## Table of effective hole mass and band gap for crystals of space group C2/m that contain oxygen

This data set lists the effective hole mass and band gap of 14 crystals of space group C2/m that contain oxygen. All values were calculated with PBE in Quantum ESPRESSO 7.5.

```
crystal,hole mass (mₑ),band gap (eV)
ZrHfGe2O8,1.79,1.42
KLaPdO3,3.18,0.34
Lu2AlGaO6,2.65,3.44
Rb2MoO4,4.15,4.35
Cd2SeSO8,1.86,1.99
LiHf2BiO6,2.16,3.25
Lu2Si2O7,2.79,4.90
Al2Ga2SnO8,2.86,2.50
Sc2Si2O7,3.29,4.33
La4Y2O9,1.65,3.94
Li2TaNbO6,1.63,3.72
LaTaPb2O6,0.91,2.03
Mg8ZnCdO10,2.04,2.64
Ga2In2SiO8,3.85,1.60
```

Within this table, effective hole mass and band gap show no clear relationship. Taking only the 3 crystals that contain silicon, the mean effective hole mass comes to 3.31 mₑ. The other crystals give a mean of 2.26 mₑ.

Whether each of these crystals can be made is not shown by the calculations, and some of them exist only on paper.